## Crystals that contain germanium and their band gaps

For this table we took 17 crystals that contain germanium and ran G0W0@PBEsol calculations in VASP 6.6.1 to get their band gaps. The structures we used had already been relaxed with rev-vdW-DF2, a different method from the one used here. We did not compute the mean atomic mass. We just read it off the chemical formula.

```
crystal       structure  band gap (eV)  mean atomic mass (u)
TiGeO4            P-4m2          3.275                 30.75
ZrGeO4            P-4m2          2.215                 37.98
GeS                Pnma          1.392                 52.34
ScGe2SbS5          P3m1          1.000                 52.48
ZnGeSn2O4            Cm          1.823                 54.93
Ge3SnS4              Pm          1.245                 58.10
GeSnS2           P2_1/m          1.043                 63.86
Ge4TeSeS2            Pm          0.923                 70.15
GePbO2             P4mm          1.501                 77.96
ScGe2SbSe5         P3m1          0.884                 78.54
Ge2Sn2Se3S           Pm          0.814                 81.46
Ge4Te2SeS            Pm          0.542                 82.09
GeSnSe2          P2_1/m          0.753                 87.32
Ge2Sn2Te2SeS         Pm          0.539                 93.61
GeTe               Cmcm          0.503                100.11
Ge2As2Te5         P-3m1          0.378                103.68
ScGe2SbTe5         P3m1          0.562                105.55
```

We saw mean atomic mass run against band gap in the main, so that a larger band gap usually went with a lower mean atomic mass. Take GePbO2 and ScGe2SbS5. GePbO2 had a larger band gap (1.501 eV vs. 1.000 eV) but a higher mean atomic mass (77.96 u vs. 52.48 u), which went against the trend. We saw the same thing again with ZnGeSn2O4 and GeS. Of the two, ZnGeSn2O4 had the larger band gap (1.823 eV versus 1.392 eV), and still it had the higher mean atomic mass, 54.93 u versus 52.34 u. Swapping one element for the next one down its group, as in ScGe2SbS5 1.000 eV, ScGe2SbSe5 0.884 eV, ScGe2SbTe5 0.562 eV, lowered the band gap at each step. Among the 4 crystals that contain oxygen, the average band gap was 2.204 eV, against 0.814 eV among all the others. Looking down the band gap column, TiGeO4 came out on top with 3.275 eV, while Ge2As2Te5 was at the other end with 0.378 eV.